The table lists 7 crystals that contain phosphorus together with their minimum optical phonon frequency, volume per atom and Young's modulus, as calculated with MACE-MPA-0 in MACE. Unlike the other columns, the mean atomic mass comes straight from the formula rather than from the calculations.

```
crystal,min. optical phonon at Γ (cm⁻¹),volume per atom (Å³),Young's modulus (GPa),mean atomic mass (u)
B5P4N (R3m),122.88,10.501,225,19.2
Li2Fe2AsP (P4mm),138.45,13.915,100,38.6
NiAsP (Pca2_1),114.31,14.869,145,54.9
Al2Ga3AsP4 (Cm),80.45,21.348,110,46.2
In2AsP (R-3m),61.62,22.220,80,83.9
SrIn2SbP (P6_3mc),27.93,30.966,50,94.0
Ba3P (P6_3/mcm),32.66,55.901,8,110.7
```

As a rough rule here, the higher the minimum optical phonon frequency, the smaller the volume per atom. Compare Li2Fe2AsP with B5P4N. The minimum optical phonon frequency is higher for Li2Fe2AsP (138.45 cm⁻¹ against 122.88 cm⁻¹), but the volume per atom of Li2Fe2AsP is larger (13.915 Å³ against 10.501 Å³). Li2Fe2AsP comes out on top for minimum optical phonon frequency with 138.45 cm⁻¹, while SrIn2SbP sits at the bottom with 27.93 cm⁻¹.